For 8 crystals that contain carbon, the table reports the band gaps, computed at the PBEsol level in SIESTA. All calculations start from structures previously relaxed with PBE. Mean atomic masses are included for reference. They follow from the formula of each crystal.

| crystal | band gap (eV) | mean atomic mass (u) |
|---|---|---|
| Ta3Nb3C2N4 (Cm) | 0.000 | 75.13 |
| Nb2VCN2 (P-3m1) | 0.000 | 46.13 |
| SiC7 (Amm2) | 1.629 | 14.02 |
| Ti2Si3C5 (P3m1) | 1.017 | 24.00 |
| Si7SnC8 (P3m1) | 0.699 | 25.71 |
| SiC (NiAs type) | 0.000 | 20.05 |
| TaGe2Pb2C (P3m1) | 0.000 | 125.44 |
| Li2CO3 (C2/c) | 4.954 | 12.31 |

Across the table, the mean atomic mass mostly falls as the band gap rises, though not in every case. One case that departs from this is Si7SnC8, whose band gap of 0.699 eV exceeds the 0.000 eV of SiC, while its mean atomic mass of 25.71 u is higher than the 20.05 u of SiC. Measured band gaps are usually larger than those obtained with PBEsol. These calculations do not indicate which of the crystals can actually be made. Some of the entries exist only on paper.